Calculated mean nearest-neighbour distance, formation energy and density of crystals that contain molybdenum

Below are 18 crystals that contain molybdenum with their mean nearest-neighbour distance, formation energy and density, as calculated using CP2K 2026.2 with rev-vdW-DF2.

| crystal | mean nearest-neighbour distance (Å) | formation energy (eV/atom) | density (g/cm³) |
|---|---|---|---|
| Zn6WMoN8 (Pm) | 1.94 | -0.39 | 6.539 |
| ZrMoCN (P3m1) | 2.23 | -0.55 | 7.578 |
| ReMo2S6 (Cm) | 2.39 | -0.89 | 5.973 |
| ReMo3S8 (Imm2) | 2.41 | -0.90 | 5.617 |
| TiWMo2S8 (Pm) | 2.42 | -1.03 | 5.131 |
| Mo2SeS3 (P3m1) | 2.44 | -0.94 | 5.442 |
| TaMoS4 (P-6m2) | 2.44 | -1.19 | 6.051 |
| Mo2SeS3 (Pmc2_1) | 2.44 | -0.94 | 5.379 |
| NbMoS4 (P-6m2) | 2.46 | -1.17 | 4.672 |
| Mo4Se5S3 (P3m1) | 2.49 | -0.78 | 6.083 |
| Ta2Ru3MoSi3 (Amm2) | 2.50 | -0.48 | 10.755 |
| Al2W3Mo3 (R32) | 2.56 | -0.13 | 12.074 |
| HfWMo2Se8 (Pmm2) | 2.57 | -0.70 | 7.508 |
| TaMoSe4 (P-6m2) | 2.58 | -0.73 | 7.572 |
| WMoTe2S2 (P-6m2) | 2.59 | -0.51 | 7.601 |
| Mo4SiGe7 (Pm) | 2.61 | -0.15 | 7.935 |
| ZrMoTe3S (P3m1) | 2.73 | -0.72 | 6.241 |
| W3MoTe8 (Imm2) | 2.76 | -0.02 | 8.698 |

Formation energy ranges from -1.19 eV/atom for TaMoS4 up to -0.02 eV/atom for W3MoTe8. As a general tendency, a higher formation energy goes with a higher density in this table. One exception: Mo2SeS3 (Pmc2_1) has the higher formation energy (-0.94 eV/atom against -1.19 eV/atom for TaMoS4), yet its density (5.379 g/cm³) is lower than that of TaMoS4 (6.051 g/cm³). Zn6WMoN8 and ZrMoCN form a further exception. Zn6WMoN8 has the higher formation energy (-0.39 eV/atom against -0.55 eV/atom), yet its density (6.539 g/cm³) is lower than that of ZrMoCN (7.578 g/cm³). Averaged over the 10 crystals that contain sulfur, the formation energy is -0.91 eV/atom, against -0.39 eV/atom for the rest.